### Table of sheets that contain indium with their ionisation energy and minimum direct gap

The table below lists the ionisation energy and minimum direct gap of 8 sheets that contain indium, all calculated with r2SCAN+rVV10 in VASP 6.6.1. For the geometries, I used structures that had already been relaxed with PBE+D3(BJ), a different method.

| crystal | form | ionisation energy (eV) | minimum direct gap (eV) |
|---|---|---|---|
| InTe | turned 180°, Te over In | 5.30 | 1.5 |
| In2TeSe | 2 layers | 5.44 | 1.2 |
| GaInTe2 | single layer | 5.65 | 1.8 |
| InAgI4 | single layer | 5.82 | 1.2 |
| Ga2InSe2S | single layer | 6.19 | 2.5 |
| InS | parallel, S over In | 6.37 | 1.8 |
| InBrO | 2 layers | 7.56 | 2.8 |
| InClO | single layer | 8.02 | 3.5 |

Broadly, the crystals with a larger minimum direct gap are the ones with a higher ionisation energy, though there are exceptions. InTe and InAgI4 go against it. The minimum direct gap of InTe is larger than that of InAgI4 (1.5 eV and 1.2 eV), but the ionisation energy of InTe is lower: 5.30 eV compared with 5.82 eV. The highest ionisation energy here belongs to InClO, at 8.02 eV. The lowest ionisation energy belongs to InTe, at 5.30 eV.